## Table of crystals of three elements with their band gap, density and volume per atom

Calculations with rev-vdW-DF2, run in Quantum ESPRESSO 7.5, provide the band gap, density and volume per atom of the 8 crystals of three elements in the table below.

| crystal | structure | band gap (eV) | density (g/cm³) | volume per atom (Å³) |
|---|---|---|---|---|
| GeSn4C3 | P3m1 | 0.0 | 6.38 | 18.992 |
| ZnPbS2 | P4mm | 0.0 | 6.18 | 22.601 |
| GeSn3Se4 | Pm | 0.5 | 5.86 | 26.364 |
| CdPb2Br6 | P3m1 | 2.2 | 5.61 | 33.066 |
| SiGe5C2 | P3m1 | 0.0 | 5.20 | 16.568 |
| Ga2TeSe | P3m1 | 0.2 | 5.17 | 27.771 |
| NbAlTe4 | I222 | 0.4 | 4.98 | 35.017 |
| SrCaBr4 | P4/nmm | 2.9 | 3.72 | 33.260 |

Crystals that contain germanium, 3 in this table, reach a mean band gap of 0.2 eV, while the others average 1.1 eV. As a rule, the band gap is larger where the volume per atom is larger. The tendency does not hold for NbAlTe4 and CdPb2Br6. Although NbAlTe4 has a larger volume per atom (35.017 Å³ against 33.066 Å³), its band gap is smaller than that of CdPb2Br6 (0.4 eV against 2.2 eV).